I calculated the band gaps of 7 crystals of space group Cmmm with r2SCAN in VASP and list the results in the table below. The geometries come from an earlier relaxation with PBEsol, not from the method used for the properties. The column of mean atomic masses reflects only the composition given by each formula, not the calculations.

| crystal | band gap (eV) | mean atomic mass (u) |
|---|---|---|
| YZr2InN4 | 0.0 | 55.3 |
| MgCd3S4 | 0.7 | 61.2 |
| NbInO4 | 2.5 | 45.3 |
| Si3GeO8 | 4.7 | 23.7 |
| Cs2Pb2IBr5 | 1.9 | 120.7 |
| NbV3O8 | 0.0 | 31.1 |
| TiMnGa2 | 0.0 | 60.6 |

Within this table, the band gap and the mean atomic mass appear to be unrelated. I find a mean band gap of 2.4 eV for the 3 crystals that contain oxygen, and of 0.6 eV for all others.